# Density and maximum zone-centre phonon frequency without LO shift of crystals that contain germanium

The table below gives density and maximum zone-centre phonon frequency without LO shift for 13 crystals that contain germanium, calculated with PBE using GPAW 26.7.0. The mean atomic mass in the table is not a result of the calculations. It follows directly from the formula.

```
crystal   structure  density (g/cm³)  max. phonon at Γ, no LO shift (cm⁻¹)  mean atomic mass (u)
GeSnSe2         R3m              5.7                                 173.9                 87.32
Li3Ge         Fm-3m              2.5                                 384.9                 23.36
Ge2B13         R-3m              3.4                                 933.4                 19.05
SiGe3Sn2         Cm              4.9                                 356.2                 80.57
SiGe7          Pmm2              4.7                                 372.4                 67.06
Ge2PbTe3      P-3m1              6.9                                 150.5                122.54
SiGeSn2        Pmm2              4.9                                 330.2                 84.53
TiGe2O6        C222              2.9                                 990.0                 32.12
SiGe4Sn3       P3m1              5.0                                 348.6                 84.34
GeSn       wurtzite              5.3                                 225.0                 95.67
Sc2GeS4       I-4m2              3.3                                 309.4                 41.54
Mg2AgGe       F-43m              4.9                                 233.3                 57.28
ZrTiGe2        Cmmm              6.6                                 262.0                 71.09
```

The density ranges from 2.5 g/cm³ for Li3Ge to 6.9 g/cm³ for Ge2PbTe3. As a rule, the density is higher where the mean atomic mass is higher. This is a tendency, not a strict law. SiGeSn2 and ZrTiGe2 go against this tendency. SiGeSn2 has the higher mean atomic mass of the two (84.53 u against 71.09 u), yet its density (4.9 g/cm³) is lower than that of ZrTiGe2 (6.6 g/cm³). SiGeSn2 has the heavier atoms, yet it is less dense than ZrTiGe2. The reason is that its atoms take up more room: 28.767 Å³ per atom against 17.805 Å³.